Crystals of two elements: formation energy and Debye temperature

The table lists the calculated formation energy and Debye temperature of 18 crystals of two elements, obtained with rev-vdW-DF2 in CP2K.

| crystal | formation energy (eV/atom) | elastic Debye temperature (K) |
|---|---|---|
| GeC3 (P-4m2) | 0.87 | 1052.6 |
| SiC3 (P-4m2) | 0.40 | 1461.4 |
| B2Te5 (I4/m) | 0.24 | 228.9 |
| CsSr4 (R-3m) | 0.06 | 115.7 |
| GeSn (wurtzite) | 0.06 | 241.9 |
| Ag3Pt (Cu3Au type) | 0.02 | 225.8 |
| Al2Cu (antifluorite) | -0.21 | 480.4 |
| ScAg (CsCl type) | -0.29 | 268.1 |
| ScCd (CsCl type) | -0.31 | 277.5 |
| Al3Rh (Cu3Au type) | -0.42 | 392.7 |
| YB2 (P6/mmm) | -0.64 | 780.6 |
| PbS (rock salt) | -0.72 | 223.4 |
| RuS2 (Pa-3) | -0.79 | 608.9 |
| ScB2 (P6/mmm) | -0.90 | 1103.8 |
| BaSe3 (Cmcm) | -1.01 | 137.4 |
| BaSe3 (P4/mbm) | -1.06 | 239.6 |
| TiB2 (P6/mmm) | -1.09 | 1209.4 |
| ScN (rock salt) | -2.22 | 893.4 |

Among these crystals the Debye temperature is highest for SiC3 (1461.4 K) and lowest for CsSr4 (115.7 K). Debye temperature and formation energy are not clearly related in these crystals.